Distance to the site's neighbours and change in volume per atom of tin-doped crystals that contain phosphorus

Here are distance to the site's neighbours and change in volume per atom for 13 tin-doped crystals that contain phosphorus. Every value was calculated with PBE, using Quantum ESPRESSO.

| crystal | crystal structure | defect | mean distance to neighbours (Å) | change in volume (%) |
|---|---|---|---|---|
| AlGa2SbP2 | P3m1 | Sn-doped, cell of 24 atoms | 2.5949 | 2.619 |
| Al3GaSb2P2 | P-4m2 | Sn-doped, cell of 32 atoms | 2.6341 | 2.338 |
| GaIn3As2P2 | P-4m2 | Sn-doped, cell of 32 atoms | 2.6898 | 2.245 |
| Al4As3P | P-43m | Sn-doped, cell of 32 atoms | 2.6756 | 1.901 |
| Ga2In2As3P | R3m | Sn-doped, cell of 32 atoms | 2.7093 | 1.388 |
| NbP | Imm2 | Sn-doped, −3% biaxial strain in the (100) plane, cell of 36 atoms | 2.6622 | 1.222 |
| In3Sb2P | P3m1 | Sn-doped, cell of 24 atoms | 2.7967 | 1.091 |
| GaInP2 | P-4m2 | Sn-doped, cell of 32 atoms | 2.5650 | 0.989 |
| In2AsP | R3m | Sn-doped, cell of 28 atoms | 2.6446 | 0.813 |
| In4Sb3P | P-43m | Sn-doped, cell of 32 atoms | 2.8346 | 0.744 |
| AlGaInP3 | P3m1 | Sn-doped, cell of 24 atoms | 2.5440 | 0.497 |
| AlInP2 | R3m | Sn-doped, cell of 28 atoms | 2.5763 | 0.325 |
| AlInSbP | R3m | Sn-doped, cell of 28 atoms | 2.6875 | 0.127 |

Sn-doped In4Sb3P has the largest distance to the site's neighbours here (2.8346 Å), and Sn-doped AlGaInP3 the smallest (2.5440 Å). There's no obvious connection between distance to the site's neighbours and change in volume per atom in these numbers. The distance to the site's neighbours of Sn-doped Al3GaSb2P2 (2.6341 Å) is close to that of Sn-doped In2AsP (2.6446 Å). Their change in volume per atom, however, is 2.338 % and 0.813 % respectively.